Crystals with the fluorite structure: lattice parameter a and density

For 7 crystals with the fluorite structure, the table gives the lattice parameter a and density obtained from PBE calculations in VASP 6.6.1. Unlike the other columns, the mean atomic mass comes from the formula rather than from the calculations.

| crystal | a (Å) | density (g/cm³) | mean atomic mass (u) |
|---|---|---|---|
| GeH2 | 4.87 | 4.3 | 24.9 |
| SbC2 | 5.46 | 6.0 | 48.6 |
| HfC2 | 5.31 | 9.0 | 67.5 |
| RbCu2 | 7.61 | 3.2 | 70.9 |
| InRu2 | 6.11 | 9.2 | 105.7 |
| PtBr2 | 6.62 | 8.0 | 118.3 |
| WSb2 | 6.62 | 9.8 | 142.5 |

Among these crystals, RbCu2 has the largest lattice parameter a, at 7.61 Å, while GeH2 has the smallest, at 4.87 Å. The mean atomic mass and the lattice parameter a tend to rise together: crystals with a higher mean atomic mass mostly show a larger lattice parameter a. Compare PtBr2 and RbCu2. Although the mean atomic mass of PtBr2 is higher (118.3 u against 70.9 u), its lattice parameter a (6.62 Å) is smaller than the 7.61 Å of RbCu2.